## Minimum direct gaps in a set of crystals of three elements

The minimum direct gaps tabulated here were calculated for 12 crystals of three elements. The calculations used r2SCAN+rVV10 and were run in VASP. The crystal structures were relaxed beforehand with r2SCAN, a different method from the one used for the values here. The mean atomic mass is not a calculated result but follows directly from the chemical formula.

| crystal | structure | minimum direct gap (eV) | mean atomic mass (u) |
|---|---|---|---|
| PbSe2O5 | P2_1/c | 3.66 | 55.64 |
| Cd2SeS | Pmmn | 0.36 | 83.96 |
| KAu3S2 | C2/m | 1.48 | 115.69 |
| Hf3Ge3N8 | P-6 | 2.01 | 61.82 |
| TlAu3S2 | C2/m | 0.89 | 143.23 |
| NbBiO4 | Cmmm | 1.67 | 60.98 |
| Ag3PS4 | Pmn2_1 | 1.55 | 60.35 |
| TiGeO4 | P2_1/c | 1.94 | 30.75 |
| MgZn4S5 | R3m | 2.78 | 44.61 |
| CsClO3 | R3m | 5.83 | 43.27 |
| KMgBi | P4/nmm | 0.90 | 90.79 |
| NbSbO4 | Pna2_1 | 3.05 | 46.44 |

There is a general tendency for the minimum direct gap to be smaller where the mean atomic mass is higher, although the pattern is not strict. PbSe2O5 and TiGeO4 illustrate an exception: the mean atomic mass of PbSe2O5 (55.64 u) is higher than that of TiGeO4 (30.75 u), but the minimum direct gap of PbSe2O5 (3.66 eV) is larger than that of TiGeO4 (1.94 eV). In terms of minimum direct gap, CsClO3 (5.83 eV) and Cd2SeS (0.36 eV) mark the two ends of the range.